Work function and density of states near the Fermi level for a set of films with (010) faces

The following table contains the work function and density of states near the Fermi level of 17 films with (010) faces. All values are calculated, using rev-vdW-DF2 in CP2K 2026.2. The geometries were not relaxed in these calculations but taken from an earlier relaxation with PBEsol.

```
crystal            crystal structure                    film  work function (eV)  DOS within 0.2 eV of the Fermi level (states/eV per atom)
Ca2In(010)                      Pnma                  10.6 Å                3.20                                                      0.899
HfTaNbC3(010)                   Imm2                   4.5 Å                3.58                                                      0.384
HfTiRuN3(010)                   Imm2                   6.2 Å                3.63                                                      0.156
HfTiN(010)                      Cmmm                  11.2 Å                3.67                                                      0.826
HfSi(010)                       Pnma                   7.5 Å                3.82                                                      0.455
ZrPtSi2(010)                  Pmn2_1                  11.5 Å                3.86                                                      0.466
TaNb2C3(010)                    Immm                   8.9 Å                3.96                                                      0.373
TiSiGe(010)                     Fdd2                   6.5 Å                4.25                                                      0.992
Nb10Bi6As9P5(010)                  –  8 Å, Bi at the surface                4.37                                                      0.510
Ge5C3(010)                        Cm                   8.4 Å                4.49                                                      0.173
GaIn3Te4(010)                    P-1                   7.0 Å                4.49                                                      0.446
CuAuSn2(010)                    Pnnm                  10.9 Å                4.52                                                      0.428
CuAg2Sn(010)                  P2_1/m                   4.6 Å                4.54                                                      0.516
PtTeSe(010)                       Cm                   3.9 Å                4.57                                                      0.358
WMo2(010)                       Fmmm                   8.9 Å                4.90                                                      0.924
Si4GeC(010)                     Imm2                   7.2 Å                4.95                                                      0.221
NbTe2(010)                      C2/m                   7.2 Å                5.04                                                      0.579
```

For these crystals, knowing the work function gives little indication of the density of states near the Fermi level. Of the crystals in the table, 4 contain carbon. Their mean density of states near the Fermi level is 0.288 states/eV per atom, while that of the other crystals is 0.581 states/eV per atom.